### Calculated mean nearest-neighbour distance and work function of films with (001) faces

The table below lists the mean nearest-neighbour distance and work function of 10 films with (001) faces, all calculated with LDA in the unnamed code.

| crystal | crystal structure | film | mean nearest-neighbour distance (Å) | work function (eV) |
|---|---|---|---|---|
| CaGdGe2(001) | – | 8 Å, Gd at the surface | 2.77 | 3.4 |
| Al5Ag(001) | P2/m | 20.8 Å | 2.78 | 4.2 |
| Al(001) | fcc | 8.0 Å | 2.82 | 4.4 |
| CuAg2(001) | – | 12 Å, Cu at the surface | 2.67 | 4.7 |
| Ti2Ag(001) | I4/mmm | 17.9 Å | 2.78 | 4.3 |
| YP(001) | rock salt | 14.0 Å | 2.75 | 4.3 |
| Co2MoB4(001) | Immm | 6.2 Å | 1.91 | 5.4 |
| Pa3Si2C4(001) | – | 9 Å, Si at the surface | 1.90 | 5.2 |
| Pa3Ge2C4(001) | – | 9 Å, Ge at the surface | 1.97 | 5.1 |
| LiAg2(001) | P2/m | 13.5 Å | 2.73 | 3.6 |

As a rule, though not without exceptions, the crystals whose work function is larger have a smaller mean nearest-neighbour distance. One exception is worth pointing out: Al(001) has a larger work function than LiAg2(001) (4.4 eV against 3.6 eV), but its mean nearest-neighbour distance is larger, 2.82 Å compared with 2.73 Å.